### Crystals that contain thallium: band gaps

We calculated the band gaps of 7 crystals that contain thallium. The method was LDA (VWN), and the program was FLEUR MaX-R8.1. The atomic positions and cell shapes were taken from a prior r2SCAN relaxation. The mean atomic mass is given for reference. It is obtained from the formula, not from the calculations.

\begin{tabular}{lrr}
\hline
crystal & band gap (eV) & mean atomic mass (u) \\
\hline
InTlS2 (I4/mcm) & 0.73 & 95.8 \\
InTlS2 (P6\_3/mmc) & 0.25 & 95.8 \\
InTlSe2 (I4/mcm) & 0.53 & 119.3 \\
AlTlCdTe4 (I-4) & 0.48 & 122.0 \\
InTlTe2 (I4/mcm) & 0.50 & 143.6 \\
TlTe (I4/mcm) & 0.00 & 166.0 \\
YTl3 (Cu3Au type) & 0.00 & 175.5 \\
\hline
\end{tabular}

Band gap and mean atomic mass tend to move in opposite directions. Where the band gap is larger, the mean atomic mass is usually lower. An example against the trend is InTlTe2. Its band gap of 0.50 eV exceeds the 0.25 eV of InTlS2 (P6_3/mmc). Its mean atomic mass of 143.6 u is nonetheless higher than that of InTlS2 (P6_3/mmc), which is 95.8 u. The mean band gap is 0.50 eV for the 4 crystals that contain indium. It is 0.16 eV for all other crystals listed.